Using Quantum ESPRESSO 7.5 with PBEsol, we computed the density of states near the Fermi level, work function and surface energy of 10 films with (100) faces. The results are listed in the table.

| crystal | crystal structure | film | DOS within 0.2 eV of the Fermi level (states/eV per atom) | work function (eV) | surface energy (J/m²) |
|---|---|---|---|---|---|
| In4Au(100) | C2/m | 9.2 Å | 0.435 | 4.1 | 0.5 |
| Fe3Co(100) | Pmma | 7.9 Å | 0.750 | 5.0 | 2.8 |
| ZrTiSi2(100) | P2_1/m | 5.1 Å | 0.678 | 3.8 | 2.0 |
| NiB(100) | Cmcm | 5.8 Å | 0.416 | 5.2 | 2.7 |
| WO2(100) | rutile | 9.9 Å | 0.377 | 5.9 | 1.8 |
| RuO2(100) | P4_2/mnm | 6.7 Å | 0.687 | 5.7 | 1.7 |
| Sc3CoC4(100) | Immm | 6.8 Å | 0.746 | 3.6 | 2.4 |
| TiW2(100) | Fmmm | 6.3 Å | 1.266 | 4.0 | 3.5 |
| Al4CuRu(100) | P2_1/m | 12.4 Å | 0.467 | 4.5 | 1.6 |
| RhRu(100) | C2 | 5.7 Å | 1.321 | 4.9 | 3.1 |

Crystals with a higher surface energy tended to have a higher density of states near the Fermi level as well. NiB(100) and RuO2(100) went against this. With 2.7 J/m², NiB(100) had a higher surface energy than RuO2(100), which had 1.7 J/m². Even so, the density of states near the Fermi level of NiB(100), 0.416 states/eV per atom, was lower than that of RuO2(100), 0.687 states/eV per atom.

WO2(100) and In4Au(100) likewise went against the tendency. In our results WO2(100) showed the higher surface energy (1.8 J/m² versus 0.5 J/m²) together with a lower density of states near the Fermi level (0.377 states/eV per atom versus 0.435 states/eV per atom). TiW2(100) had the highest surface energy of all the crystals, 3.5 J/m², whereas the surface energy of In4Au(100) was the lowest, 0.5 J/m².